We calculate the band gaps of 7 crystals that contain aluminium with PBE, using CP2K, and collect the results below. We relax all structures with r2SCAN before these calculations. The calculations do not produce the mean atomic mass. The formula determines it.

| crystal | mean atomic mass (u) | band gap (eV) |
|---|---|---|
| HfAlWC (P-6m2) | 100.3 | 0.000 |
| Hf4Al3C6 (P6_3/mmc) | 66.7 | 0.000 |
| ZrAl2PbO6 (P4/mmm) | 44.8 | 1.744 |
| YSc3Al2N6 (Cm) | 30.1 | 2.361 |
| ScAlO3 (R-3c) | 24.0 | 3.988 |
| Al2O3 (R3m) | 20.4 | 4.321 |
| Al2Si2O7 (C2/c) | 20.2 | 5.284 |

Splitting the table, the 4 crystals that contain oxygen give a mean band gap of 3.834 eV, the remaining ones 0.787 eV. In general, where the mean atomic mass is higher, the band gap is smaller.